## Crystals of space group Amm2: computed Young's modulus and Poisson's ratio

Below you will find Young's modulus and Poisson's ratio of 12 crystals of space group Amm2. The numbers come from PBE calculations run in the unnamed code.

```json
[
  {"crystal": "MgZnSn4O10", "Young's modulus (GPa)": 144, "Poisson's ratio": 0.32},
  {"crystal": "BaCa3Zn2N4", "Young's modulus (GPa)": 77, "Poisson's ratio": 0.30},
  {"crystal": "Mg3CdSeS3", "Young's modulus (GPa)": 49, "Poisson's ratio": 0.34},
  {"crystal": "Ca2NbBiO6", "Young's modulus (GPa)": 36, "Poisson's ratio": 0.37},
  {"crystal": "Sr2HfTiO6", "Young's modulus (GPa)": 180, "Poisson's ratio": 0.27},
  {"crystal": "VFeB2", "Young's modulus (GPa)": 461, "Poisson's ratio": 0.21},
  {"crystal": "CaZrSi2", "Young's modulus (GPa)": 149, "Poisson's ratio": 0.21},
  {"crystal": "In4SbAsP2", "Young's modulus (GPa)": 65, "Poisson's ratio": 0.28},
  {"crystal": "KNaAu2S2", "Young's modulus (GPa)": 12, "Poisson's ratio": 0.32},
  {"crystal": "MgZnCd2S2O2", "Young's modulus (GPa)": 50, "Poisson's ratio": 0.38},
  {"crystal": "MgZnCd2S4", "Young's modulus (GPa)": 42, "Poisson's ratio": 0.37},
  {"crystal": "MgZnGe4O10", "Young's modulus (GPa)": 176, "Poisson's ratio": 0.32}
]
```

Sorting by Young's modulus mostly sorts by Poisson's ratio in reverse: crystals with a higher Young's modulus generally show a lower Poisson's ratio. MgZnCd2S2O2 and KNaAu2S2 are a case where it does not hold. MgZnCd2S2O2 has 50 GPa for Young's modulus and KNaAu2S2 has 12 GPa, yet the Poisson's ratio of MgZnCd2S2O2 is higher, at 0.38 against 0.32. Likewise, MgZnGe4O10 has a higher Young's modulus than In4SbAsP2 (176 GPa against 65 GPa), but a Poisson's ratio that is higher (0.32 against 0.28). For Poisson's ratio, the mean is 0.36 across the 3 crystals that contain cadmium and 0.29 across the others.